Crystals of space group I-4: band gap, effective electron mass and mean nearest-neighbour distance

PBE+D3(BJ) calculations in CP2K supply the band gap, effective electron mass and mean nearest-neighbour distance for the 12 crystals of space group I-4 of this table. The mean atomic mass is derived from the formula alone.

```json
[
  {"crystal": "CdCu2SiSe4", "band gap (eV)": 0.377, "mean atomic mass (u)": 72.93, "electron mass (mₑ)": 0.061, "mean nearest-neighbour distance (Å)": 2.389},
  {"crystal": "Ag2HgGeS4", "band gap (eV)": 0.440, "mean atomic mass (u)": 77.15, "electron mass (mₑ)": 0.074, "mean nearest-neighbour distance (Å)": 2.362},
  {"crystal": "Ag2SnPbSe4", "band gap (eV)": 0.459, "mean atomic mass (u)": 107.19, "electron mass (mₑ)": 0.393, "mean nearest-neighbour distance (Å)": 2.654},
  {"crystal": "Li2GePbSe4", "band gap (eV)": 0.486, "mean atomic mass (u)": 76.20, "electron mass (mₑ)": 0.753, "mean nearest-neighbour distance (Å)": 2.509},
  {"crystal": "CdAg2SiSe4", "band gap (eV)": 0.623, "mean atomic mass (u)": 84.01, "electron mass (mₑ)": 0.089, "mean nearest-neighbour distance (Å)": 2.432},
  {"crystal": "GaCu2BSe4", "band gap (eV)": 0.864, "mean atomic mass (u)": 65.44, "electron mass (mₑ)": 0.102, "mean nearest-neighbour distance (Å)": 2.212},
  {"crystal": "Li2GePbS4", "band gap (eV)": 1.078, "mean atomic mass (u)": 52.74, "electron mass (mₑ)": 0.912, "mean nearest-neighbour distance (Å)": 2.372},
  {"crystal": "MgAg2GeS4", "band gap (eV)": 1.163, "mean atomic mass (u)": 55.11, "electron mass (mₑ)": 0.179, "mean nearest-neighbour distance (Å)": 2.343},
  {"crystal": "Li2CdSiSe4", "band gap (eV)": 2.443, "mean atomic mass (u)": 58.78, "electron mass (mₑ)": 0.259, "mean nearest-neighbour distance (Å)": 2.395},
  {"crystal": "SnSiO4", "band gap (eV)": 3.253, "mean atomic mass (u)": 35.13, "electron mass (mₑ)": 0.606, "mean nearest-neighbour distance (Å)": 1.695},
  {"crystal": "CsSb4F13", "band gap (eV)": 4.433, "mean atomic mass (u)": 48.16, "electron mass (mₑ)": 1.791, "mean nearest-neighbour distance (Å)": 2.116},
  {"crystal": "GaPO4", "band gap (eV)": 4.564, "mean atomic mass (u)": 27.45, "electron mass (mₑ)": 0.562, "mean nearest-neighbour distance (Å)": 1.601}
]
```

The band gap ranges from 0.377 eV for CdCu2SiSe4 to 4.564 eV for GaPO4. Crystals with a larger band gap tend to have a lower mean atomic mass, though not in every case. Compared with CdCu2SiSe4, CdAg2SiSe4 has the larger band gap (0.623 eV against 0.377 eV) and still the higher mean atomic mass (84.01 u against 72.93 u).